Calculated lattice parameter a and density for crystals with the Heusler structure that contain thallium

We calculated the lattice parameter a and density of 8 crystals with the Heusler structure that contain thallium with PET-OMat-S, using UPET 0.3.1. The results are shown in the table below. The mean atomic mass in the table comes from the formula of each crystal, not from the calculations.

```
crystal  mean atomic mass (u)  a (Å)  density (g/cm³)
La2MgTl                126.63  7.947              6.7
MgSc2Tl                 79.65  7.152              5.8
YTlAu2                 171.81  7.102             12.7
Li2TlPb                106.36  7.051              8.1
LiMg2Tl                 64.98  6.986              5.1
Li2MgTl                 60.64  6.747              5.2
Li2TlAg                 81.53  6.608              7.5
MnTlNi2                 94.18  6.119             10.9
```

The crystal with the highest density is YTlAu2 (12.7 g/cm³), and the one with the lowest density is LiMg2Tl (5.1 g/cm³). As a rule, crystals with a higher mean atomic mass also have a higher density, though the rule does not hold in every case.

One exception is given by La2MgTl and MnTlNi2, with values of mean atomic mass of 126.63 u and 94.18 u and values of density of 6.7 g/cm³ and 10.9 g/cm³. Here the crystal with the higher mean atomic mass, La2MgTl, has the lower density. Density is the mean atomic mass divided by the volume per atom. For La2MgTl the volume per atom is 31.37 Å³, while for MnTlNi2 it is 14.32 Å³. This difference in volume explains why La2MgTl is less dense than MnTlNi2, even with its heavier atoms. If we pick out the 4 crystals that contain magnesium, their mean density comes to 5.7 g/cm³. The others have a mean density of 9.8 g/cm³.